Calculated outward shift of the neighbours and maximum shift of a host atom for 11 point defects in crystals that contain titanium. Method GFN1-xTB, program tblite.

| crystal | crystal structure | defect | mean outward shift of neighbours (Å) | max. shift of a host atom (Å) |
|---|---|---|---|---|
| HfTi3C2N2 | P4/mmm | Ti vacancy (next to 2 C and 4 N), cell of 31 atoms | 0.148 | 0.245 |
| Ti5C2N3 | R-3m | Ti vacancy (site 2 of 3), cell of 39 atoms | 0.130 | 0.130 |
| Ti3O | P-31c | Ti vacancy, cell of 47 atoms | 0.118 | 0.141 |
| TiN | NiAs type | Ti vacancy, cell of 47 atoms | 0.113 | 0.117 |
| Ti3CN2 | Immm | Ti vacancy (site 1 of 2), cell of 29 atoms | 0.106 | 0.132 |
| HfTi5N6 | C2/m | Ti vacancy (site 2 of 3), cell of 23 atoms | 0.105 | 0.155 |
| Ti6CN5 | Cmmm | Ti vacancy (site 4 of 4), cell of 23 atoms | 0.073 | 0.108 |
| TiVC2 | R-3m | V vacancy, cell of 27 atoms | 0.056 | 0.067 |
| Ti4C3N | Pm-3m | C-on-N antisite, cell of 32 atoms | -0.001 | 0.011 |
| Ti2CN | Amm2 | N vacancy (site 3 of 3), cell of 23 atoms | -0.009 | 0.047 |
| Ti4CN3 | P4/mmm | C vacancy, cell of 31 atoms | -0.036 | 0.038 |

In most rows a larger outward shift of the neighbours goes with a larger maximum shift of a host atom. Counterexample: outward shift of the neighbours of the Ti vacancy in Ti5C2N3 is larger than that of the Ti vacancy in HfTi5N6 (0.130 Å, 0.105 Å), yet the maximum shift of a host atom of the Ti vacancy in Ti5C2N3 is smaller (0.130 Å, 0.155 Å). The Ti vacancy in HfTi3C2N2 has the largest maximum shift of a host atom in the table, 0.245 Å. The C-on-N antisite in Ti4C3N has the smallest, 0.011 Å.